Films with (0001) faces that contain oxygen compared by ionisation energy, minimum direct gap and electron affinity

For 14 films with (0001) faces that contain oxygen, the ionisation energy, minimum direct gap and electron affinity listed here come from calculations with PBE0@PBE, carried out in GPAW 26.7.0. The crystal structures used here had previously been brought to equilibrium with PBE.

```
crystal         crystal structure                    film  ionisation energy (eV)  minimum direct gap (eV)  electron affinity (eV)
ZnSnO3(0001)                  R-3                   9.5 Å                    8.70                      4.4                    4.29
GaInO3(0001)                  R-3                  19.1 Å                    7.84                      3.7                    4.11
SiO2(0001)                 P3_121                   7.4 Å                   10.23                      6.2                    4.05
GeO2(0001)                 P3_221                   9.6 Å                   10.05                      6.1                    3.97
In2O3(0001)                  R-3c                   4.9 Å                    7.20                      3.3                    3.93
Ga2O3(0001)                  R-3c                   6.8 Å                    8.77                      5.3                    3.54
Si2SO3(0001)                    –   7 Å, S at the surface                    8.36                      4.8                    3.51
Si5S2O8(0001)                   –   9 Å, S at the surface                    8.37                      4.9                    3.46
Si2SeO3(0001)                   –  7 Å, Se at the surface                    7.56                      4.3                    3.31
Si5Se2O8(0001)                  –  9 Å, Se at the surface                    7.57                      4.3                    3.27
AlGaO3(0001)                  R-3                  17.9 Å                    8.22                      6.1                    2.13
YIn3O6(0001)                    –  10 Å, Y at the surface                    5.29                      4.1                    1.37
La2O3(0001)                 P-3m1                   6.2 Å                    7.14                      6.2                    1.00
MgSiO3(0001)                  R-3                   9.2 Å                    6.86                      6.4                    0.63
```

As a rule, crystals with a higher ionisation energy here also have a larger electron affinity, though the pattern is not without exceptions. Not every crystal follows suit. Although Ga2O3(0001) exceeds GaInO3(0001) in ionisation energy, with 8.77 eV against 7.84 eV, its electron affinity of 3.54 eV is smaller than that of GaInO3(0001), which is 4.11 eV. Likewise, the ionisation energy of AlGaO3(0001) is higher than that of In2O3(0001), 8.22 eV against 7.20 eV, and still its electron affinity is smaller, with 2.13 eV for AlGaO3(0001) compared with 3.93 eV for In2O3(0001). Of all the crystals listed, ZnSnO3(0001) has the largest electron affinity, namely 4.29 eV, and MgSiO3(0001) the smallest, namely 0.63 eV. In2O3(0001) and La2O3(0001) are almost identical in ionisation energy, at 7.20 eV and 7.14 eV, yet their electron affinity differs clearly: 3.93 eV against 1.00 eV.